# Minimum direct gaps of crystals that contain lead: calculated values

This table holds calculated minimum direct gaps for 9 crystals that contain lead. The calculations used HSE06 and were run in VASP 6.6.1. I took the structures from an earlier relaxation with PBE. Unlike the other columns, the mean atomic mass follows from the formula alone and needs no calculation.

| crystal | minimum direct gap (eV) | mean atomic mass (u) |
|---|---|---|
| SiGe4PbN8 (C2/m) | 1.6 | 45.6 |
| HgPbS2 (P-4m2) | 1.7 | 118.0 |
| Li2PbTeO6 (R3) | 2.2 | 44.5 |
| BaSrSnPbO6 (P3m1) | 3.1 | 64.7 |
| PbZrO3 (cubic perovskite) | 3.5 | 69.3 |
| Ti2SnPb3O9 (P4mm) | 3.5 | 65.3 |
| WPbO4 (P2_1/c) | 3.6 | 75.8 |
| BaTi2PbO6 (P4mm) | 3.7 | 53.6 |
| PbBIF4 (F-43m) | 3.7 | 60.1 |

Knowing the minimum direct gap of a crystal in this set says little about its mean atomic mass. Averaged over the 6 crystals that contain oxygen, the minimum direct gap is 3.3 eV. For the rest it is 2.3 eV.